Listed here are 9 crystals of space group P2/m that contain nitrogen together with their lattice parameter b, density and lattice parameter a. The calculations used PBE as implemented in the unnamed plane-wave code. Only the mean atomic mass is not calculated. It is fixed by the formula.

| crystal | b (Å) | density (g/cm³) | mean atomic mass (u) | a (Å) |
|---|---|---|---|---|
| WMoN | 2.893 | 13.378 | 98 | 5.0255 |
| WMo3N4 | 2.858 | 10.849 | 66 | 4.9457 |
| Zr2HfN3 | 3.233 | 9.287 | 67 | 5.6140 |
| HfTi2N3 | 3.091 | 8.414 | 53 | 5.3489 |
| Zr2TiCrN4 | 3.142 | 6.591 | 42 | 5.3073 |
| SrCu2N2 | 3.364 | 5.624 | 49 | 4.1185 |
| Y4N3F3 | 3.689 | 4.878 | 45 | 6.3561 |
| Sr3Mg3N4 | 3.915 | 3.488 | 39 | 5.8406 |
| Ca3Mg3N4 | 3.781 | 2.560 | 25 | 5.7456 |

The largest lattice parameter a in the table belongs to Y4N3F3, at 6.3561 Å, and the smallest to SrCu2N2, at 4.1185 Å. On the whole, lattice parameter b follows lattice parameter a: where the lattice parameter a is larger, the lattice parameter b tends to be larger. HfTi2N3 and SrCu2N2 go against this: HfTi2N3 has the larger lattice parameter a of the two (5.3489 Å against 4.1185 Å), yet its lattice parameter b is smaller, 3.091 Å against 3.364 Å.